Tantalum-doped crystals: change in volume per atom and density of states near the Fermi level

The values in the table come from r2SCAN+SOC calculations in the unnamed plane-wave code and give the change in volume per atom and density of states near the Fermi level of 8 tantalum-doped crystals.

```
crystal	crystal structure	defect	change in volume (%)	DOS within 0.4 eV of the Fermi level (states/eV per atom)
Zr6In2Co	P-62m	Ta-doped, cell of 27 atoms	-1.089	1.04
HfB2	P6/mmm	Ta-doped, cell of 24 atoms	-1.170	0.13
NbIr	P4/mmm	Ta-doped, cell of 32 atoms	0.020	0.81
TiCr2	cubic Laves	Ta-doped, cell of 24 atoms	0.364	0.57
Al5Mo	R-3c	Ta-doped, cell of 48 atoms	0.549	0.23
Sc	fcc	Ta-doped, cell of 27 atoms	-1.799	1.64
LuH2	fluorite	Ta-doped, cell of 24 atoms	-4.601	0.19
HfNi2Si2	I4/mmm	Ta-doped, cell of 45 atoms	-0.622	0.51
```

The density of states near the Fermi level is highest for Ta-doped Sc, at 1.64 states/eV per atom, and lowest for Ta-doped HfB2, at 0.13 states/eV per atom. In this table, the density of states near the Fermi level does not follow the change in volume per atom in any clear way.